### Results: Debye temperature and minimum optical phonon frequency for crystals that contain aluminium

I used UPET with PET-OMat-S to calculate the Debye temperature and minimum optical phonon frequency of the 9 crystals that contain aluminium in this table.

| crystal | elastic Debye temperature (K) | min. optical phonon at Γ (cm⁻¹) |
|---|---|---|
| AlFeNiIr (Pmmm) | 379.66 | 119.4 |
| ScAl2 (cubic Laves) | 609.44 | 164.6 |
| NaZn2AlTe4 (I-42m) | 174.70 | 39.8 |
| AlIn3Sb3As (R3m) | 213.79 | 35.8 |
| AlGaInP3 (Cm) | 386.78 | 78.0 |
| Mn2AlP (P2_1) | 572.99 | 162.5 |
| Ti2AlN3 (C2/m) | 924.90 | 197.0 |
| TiAlMoC (P-3m1) | 622.16 | 88.7 |
| Al4NiPtIr2 (Pm) | 362.18 | 77.5 |

As a rule in this table, a higher minimum optical phonon frequency goes together with a higher Debye temperature. One pair that does not fit is Mn2AlP (minimum optical phonon frequency 162.5 cm⁻¹, Debye temperature 572.99 K) and TiAlMoC (minimum optical phonon frequency 88.7 cm⁻¹, Debye temperature 622.16 K). The minimum optical phonon frequency of Mn2AlP is higher, and still its Debye temperature is lower. The minimum optical phonon frequency ranges from 35.8 cm⁻¹ for AlIn3Sb3As to 197.0 cm⁻¹ for Ti2AlN3.